## Calculated formation energy and density of states near the Fermi level of crystals that contain yttrium

The table lists the formation energy and density of states near the Fermi level of 10 crystals that contain yttrium. The values were calculated with PBE in GPAW.

```
crystal    structure  formation energy (eV/atom)  DOS within 0.2 eV of the Fermi level (states/eV per atom)
YAu2P2        I4/mmm                     −0.4355                                                       0.42
YSb        rock salt                     −1.1874                                                       0.14
LuYBiP           R3m                     −1.1827                                                       0.27
Y2CuSnS6       P-6m2                     −1.0451                                                       0.37
YGa5Co        P4/mmm                     −0.4744                                                       0.29
YNb3C3         P-6m2                      0.0893                                                       0.75
YGa5          P6/mmm                     −0.1775                                                       0.52
Y2InSn5       I4/mmm                     −0.4404                                                       0.50
YCoC2           Amm2                     −0.4221                                                       0.40
Y2GaSn2Bi       Amm2                     −0.5055                                                       0.40
```

The table shows a tendency. The higher the density of states near the Fermi level, the higher the formation energy, in most cases. Y2InSn5 goes against this tendency when set beside YCoC2. Its density of states near the Fermi level is higher (0.50 states/eV per atom against 0.40 states/eV per atom). Its formation energy is lower (−0.4404 eV/atom against −0.4221 eV/atom). The formation energy of YNb3C3 is 0.0893 eV/atom. This is the highest value in the table. The formation energy of YSb is the lowest, at −1.1874 eV/atom.